## Computed values of density of states near the Fermi level and distance to the site's neighbours across point defects in crystals that contain sulfur

Calculations with PBEsol in CP2K were carried out for 6 point defects in crystals that contain sulfur. The table gives the resulting density of states near the Fermi level and distance to the site's neighbours.

| crystal | crystal structure | defect | DOS within 0.4 eV of the Fermi level (states/eV per atom) | mean distance to neighbours (Å) |
|---|---|---|---|---|
| TaPbS2 | P6_3/mmc | Bi-doped, cell of 32 atoms | 0.294 | 2.92 |
| ZnCuTeS | R3m | 25% Sb | 0.408 | 2.67 |
| Mo4Te5S3 | – | 20% As, sheet | 0.444 | 2.56 |
| NbWTe2S2 | – | 25% Ta, sheet | 0.663 | 2.62 |
| NiS | NiAs type | 16.7% Cu | 0.675 | 2.45 |
| NbSeS | – | 8.33% P, sheet | 0.689 | 2.47 |

As a rule, the crystals whose distance to the site's neighbours is larger are those whose density of states near the Fermi level is lower. The tendency is not without exceptions. Not every pair follows the trend, however. NbWTe2S2 with 25% Ta has a larger distance to the site's neighbours than Mo4Te5S3 with 20% As, with 2.62 Å compared with 2.56 Å, but its density of states near the Fermi level of 0.663 states/eV per atom is higher than the 0.444 states/eV per atom of Mo4Te5S3 with 20% As. No crystal in the table exceeds the density of states near the Fermi level of NbSeS with 8.33% P, which is 0.689 states/eV per atom, and none falls below that of Bi-doped TaPbS2, which is 0.294 states/eV per atom.